The table lists 12 crystals with the zinc-blende structure together with their Young's modulus, lattice parameter a and bulk modulus, as calculated with PET-OMat-S+D3(BJ) in UPET.

```
crystal  Young's modulus (GPa)  a (Å)  bulk modulus (GPa)
GaN                        267  4.516               174.6
InN                        143  5.015               126.2
MgO                        136  4.575               119.8
TiC                        135  4.694               165.0
ZrC                        112  5.053               140.9
ZnO                        106  4.595               135.2
GaSb                        76  6.130                48.6
CdO                         48  5.113                97.5
CdS                         46  5.863                57.7
InSb                        33  6.554                38.9
CdTe                        27  6.525                37.5
CsF                          6  6.590                15.9
```

- At the top end of the lattice parameter a column is CsF (6.590 Å), and at the bottom end is GaN (4.516 Å).
- Where the lattice parameter a is larger, the Young's modulus is usually lower.
- The trend does not hold for InN compared with ZnO. With 5.015 Å against 4.595 Å, InN has the larger lattice parameter a, but its Young's modulus of 143 GPa is higher than that of ZnO, which is 106 GPa.